This brief covers 14 crystals that contain sulfur. Their Debye temperature and shear modulus were calculated with PBEsol, run in the unnamed code.

\begin{tabular}{lrrr}
\hline
crystal & structure & elastic Debye temperature (K) & shear modulus (GPa) \\
\hline
Ba5SeS4 & C2/m & 243.8 & 25 \\
KCrS2 & R-3m & 413.6 & 37 \\
ZnCd5Se3S3 & P3m1 & 210.6 & 18 \\
CdSn4S5 & I4 & 248.8 & 24 \\
Ti2Ni3S2 & R-3m & 445.2 & 60 \\
Be3CdSeS3 & R3m & 420.7 & 41 \\
AlGaS3 & R-3 & 428.0 & 41 \\
Al3GaTe2S4 & Cm & 266.7 & 20 \\
Sn3PbSeS3 & Immm & 257.5 & 32 \\
Ga2CuPSeS & C222\_1 & 348.4 & 39 \\
ScTlS2 & P6\_3/mmc & 275.9 & 32 \\
GaInS2 & Pmn2\_1 & 269.8 & 25 \\
BaW2S6 & C2/m & 215.0 & 18 \\
MgCd3Se2S2 & Cmm2 & 211.2 & 16 \\
\hline
\end{tabular}

Where the shear modulus is higher, the Debye temperature is mostly higher too. Compare Ba5SeS4 with Al3GaTe2S4: the shear modulus is 25 GPa against 20 GPa, so higher for Ba5SeS4, while the Debye temperature of Ba5SeS4 is lower, 243.8 K against 266.7 K.